Data for crystals of three elements: formation energy and volume per atom

The table lists the formation energy and volume per atom of 11 crystals of three elements, calculated with r2SCAN in VASP. Mean atomic mass: computed from the formula, independent of the calculations.

```
crystal          structure  formation energy (eV/atom)  volume per atom (Å³)  mean atomic mass (u)
Ti4NbN5               R-3m                      -1.816                  9.77                  35.4
ScInO3                 R3c                      -2.838                 12.31                  41.6
Ti2TaCo6              C222                      -0.047                 12.57                  70.0
ZrHfN2                Pmmn                      -1.999                 11.79                  74.4
HfMoN                   Pm                      -0.936                 13.52                  96.1
CsSnBr3   cubic perovskite                      -1.473                 39.41                  98.3
La2BiO2             I4/mmm                      -2.982                 23.60                 103.8
Sn3TeSe2              Immm                      -0.344                 28.91                 106.9
HgSnSe2             P4/mmm                      -0.277                 25.22                 119.3
NbW2Mo3               C2/m                      -0.055                 16.11                 124.7
Pb4TeS3              Pm-3m                      -0.570                 28.80                 131.6
```

A higher mean atomic mass mostly goes with a larger volume per atom in these crystals. The trend does not hold for NbW2Mo3 relative to CsSnBr3: mean atomic mass 124.7 u against 98.3 u, volume per atom 16.11 Å³ against 39.41 Å³. The crystal with the higher mean atomic mass thus has the smaller volume per atom. No crystal in the table exceeds CsSnBr3 in volume per atom (39.41 Å³), and none falls below Ti4NbN5 (9.77 Å³).